Mean nearest-neighbour distances across crystals of space group P6_3mc

Here we turn to 18 crystals of space group P6_3mc. Their mean nearest-neighbour distances, as calculated with MACE-MPA-0+D3(BJ) in MACE 0.3.16, are listed in the table that follows. We should add that the mean atomic mass does not come from the calculations, since it is fixed by the chemical formula alone.

```
crystal,mean nearest-neighbour distance (Å),mean atomic mass (u)
CdI2,3.000,122
WTeS,2.528,114
ZnCdTe2,2.703,108
ZnTe,2.649,96
HfC,2.177,95
ZnCdSe2,2.507,84
HfS2,2.535,81
NbTlC2,2.092,80
SnSeS,2.626,77
ZrSeS,2.604,67
SnC,2.173,65
Ga2SeS,2.404,63
NbInC2,2.082,58
HfGeO4,1.775,53
GaS,2.339,51
NbGaC2,2.034,47
NbAlC2,2.023,36
MgS,2.439,28
```

The table suggests that the mean nearest-neighbour distance generally follows the mean atomic mass: crystals whose mean atomic mass is higher mostly have a mean nearest-neighbour distance that is larger too. The tendency does not hold for HfC and ZrSeS. With a higher mean atomic mass (95 u against 67 u), HfC still has a smaller mean nearest-neighbour distance (2.177 Å against 2.604 Å). The crystals NbTlC2 and MgS also go against the tendency. With 80 u against 28 u, NbTlC2 has the higher mean atomic mass of the two, but its mean nearest-neighbour distance (2.092 Å) is smaller than the 2.439 Å of MgS.